Effective electron mass, Young's modulus, transverse speed of sound and minimum direct gap for crystals of space group I-4

Each row is one of 11 crystals of space group I-4. The columns hold effective electron mass, Young's modulus, transverse speed of sound and minimum direct gap. The values come from GFN1-xTB calculations run in tblite.

```
crystal    electron mass (mₑ)  Young's modulus (GPa)  transverse speed of sound (km/s)  minimum direct gap (eV)
Si4Ge5Sn                 0.32                   94.2                               3.0                     0.91
ZrSi4GeN8                4.13                  141.1                               3.5                     2.09
ZrSi5N8                  4.13                  161.5                               4.0                     1.90
HfSi4GeN8                1.20                  163.3                               3.5                     2.22
HfSi5N8                  4.35                  177.9                               3.8                     2.09
Si5SnN8                  0.91                  193.5                               4.3                     2.78
Si4GePbN8                0.85                  201.2                               3.9                     2.44
TiSi4GeN8                4.06                  202.0                               4.5                     1.42
Si5PbN8                  0.94                  214.2                               4.1                     2.60
Si4PbC5                  0.41                  292.9                               4.8                     2.56
Si5CN8                   1.00                  294.9                               5.9                     3.19
```

Where the transverse speed of sound is higher, the Young's modulus is usually higher too. Compare ZrSi5N8 with HfSi5N8. The transverse speed of sound of ZrSi5N8, 4.0 km/s, is higher than the 3.8 km/s of HfSi5N8. The Young's modulus of ZrSi5N8, 161.5 GPa, is lower than the 177.9 GPa of HfSi5N8. This goes against the tendency. The mean transverse speed of sound is 3.7 km/s for the 5 crystals that contain germanium. For the remaining crystals it is 4.5 km/s. The transverse speed of sound ranges from 3.0 km/s for Si4Ge5Sn to 5.9 km/s for Si5CN8.